Calculated longitudinal speed of sound and Debye temperature for crystals that contain iron

Each of the 13 crystals that contain iron in the table has its longitudinal speed of sound and Debye temperature listed, as calculated with MACE-MPA-0 in MACE.

| crystal | structure | longitudinal speed of sound (km/s) | elastic Debye temperature (K) |
|---|---|---|---|
| K2FeCoSe4 | C2 | 2.681 | 151 |
| FeAu3 | C2/m | 3.272 | 181 |
| FeGePb | Pbcm | 2.907 | 192 |
| FePdPt2 | P4/mmm | 4.718 | 332 |
| FeCoPt | P3m1 | 4.737 | 341 |
| FeCo2Pd3 | Pmm2 | 5.136 | 365 |
| Th2FeN3 | Immm | 5.174 | 378 |
| FeNi4Pd2Pt | P4mm | 5.230 | 382 |
| FeNi2Pd | I4/mmm | 5.582 | 420 |
| ZnFe5 | Cmmm | 5.812 | 432 |
| MnFe2Co | Imma | 5.803 | 467 |
| MnFeNi5Pd | P4/mmm | 5.876 | 471 |
| FeCoNi2B4 | Cm | 7.430 | 677 |

Crystals with a higher longitudinal speed of sound mostly have a higher Debye temperature as well. Compare FeAu3 with FeGePb. With 3.272 km/s, FeAu3 has a higher longitudinal speed of sound than FeGePb (2.907 km/s), and still its Debye temperature of 181 K is lower than that of FeGePb, which is 192 K.

These results do not show that each crystal can be made. Some of them exist only on paper.